### Table of Poisson's ratio, maximum zone-centre phonon frequency without LO shift and transverse speed of sound for crystals that contain tungsten

The following table collects the calculated Poisson's ratio, maximum zone-centre phonon frequency without LO shift and transverse speed of sound of 7 crystals that contain tungsten. The calculations were carried out in VASP 6.6.1 at the PBEsol level.

```json
[
  {"crystal": "BaW2O6", "structure": "P-31m", "Poisson's ratio": 0.391, "max. phonon at Γ, no LO shift (cm⁻¹)": 670, "transverse speed of sound (km/s)": 1.74},
  {"crystal": "NbW", "structure": "Cmmm", "Poisson's ratio": 0.343, "max. phonon at Γ, no LO shift (cm⁻¹)": 236, "transverse speed of sound (km/s)": 2.52},
  {"crystal": "TiWN", "structure": "P4/nmm", "Poisson's ratio": 0.312, "max. phonon at Γ, no LO shift (cm⁻¹)": 547, "transverse speed of sound (km/s)": 3.08},
  {"crystal": "WSiC2", "structure": "P6_3mc", "Poisson's ratio": 0.290, "max. phonon at Γ, no LO shift (cm⁻¹)": 781, "transverse speed of sound (km/s)": 3.68},
  {"crystal": "W2MoO9", "structure": "Cmmm", "Poisson's ratio": 0.241, "max. phonon at Γ, no LO shift (cm⁻¹)": 964, "transverse speed of sound (km/s)": 4.49},
  {"crystal": "WN2", "structure": "P6_3/mmc", "Poisson's ratio": 0.240, "max. phonon at Γ, no LO shift (cm⁻¹)": 1138, "transverse speed of sound (km/s)": 4.39},
  {"crystal": "TaWGe4", "structure": "P4/mmm", "Poisson's ratio": 0.191, "max. phonon at Γ, no LO shift (cm⁻¹)": 255, "transverse speed of sound (km/s)": 3.43}
]
```

The maximum zone-centre phonon frequency without LO shift and the transverse speed of sound tend to rise together across the table. A counterexample is provided by BaW2O6 and TaWGe4. The maximum zone-centre phonon frequency without LO shift is 670 cm⁻¹ for BaW2O6 and 255 cm⁻¹ for TaWGe4, so that of BaW2O6 is higher. The transverse speed of sound is 1.74 km/s for BaW2O6 and 3.43 km/s for TaWGe4, so that of BaW2O6 is lower. With respect to the maximum zone-centre phonon frequency without LO shift, the extremes are WN2 at 1138 cm⁻¹ and NbW at 236 cm⁻¹.